Films with (010) faces: electron affinity, ionisation energy and minimum direct gap

This table gives electron affinity, ionisation energy and minimum direct gap for 9 films with (010) faces, all values calculated with HSE06@PBE in GPAW. Before these calculations, the structures were relaxed with PBEsol.

```
crystal	crystal structure	film	electron affinity (eV)	ionisation energy (eV)	minimum direct gap (eV)
GeSnTe2(010)	Cm	6.4 Å	4.0	4.65	0.83
SiGe5(010)	Imm2	6.0 Å, H-capped	3.1	5.05	2.12
BiSbSe3(010)	Cc	11.2 Å	3.8	5.30	1.54
GaAlAs2(010)	Cm	10.1 Å	4.2	5.51	1.88
AlIn2P3(010)	Imm2	18.2 Å	3.8	5.70	2.23
Al3As2P(010)	Cc	17.9 Å	4.2	5.85	2.08
Mg2ZnO3(010)	Immm	8.5 Å	2.2	6.38	4.22
MgZnCdO3(010)	Cm	6.6 Å	4.1	7.09	3.10
K3Na2Cl5(010)	Immm	12.1 Å	1.1	7.32	6.25
```

Among these crystals the minimum direct gap is largest for K3Na2Cl5(010) (6.25 eV) and smallest for GeSnTe2(010) (0.83 eV). A higher ionisation energy tends to go with a larger minimum direct gap. GaAlAs2(010) departs from this: its ionisation energy is higher than that of SiGe5(010) (5.51 eV against 5.05 eV), yet its minimum direct gap is smaller (1.88 eV against 2.12 eV).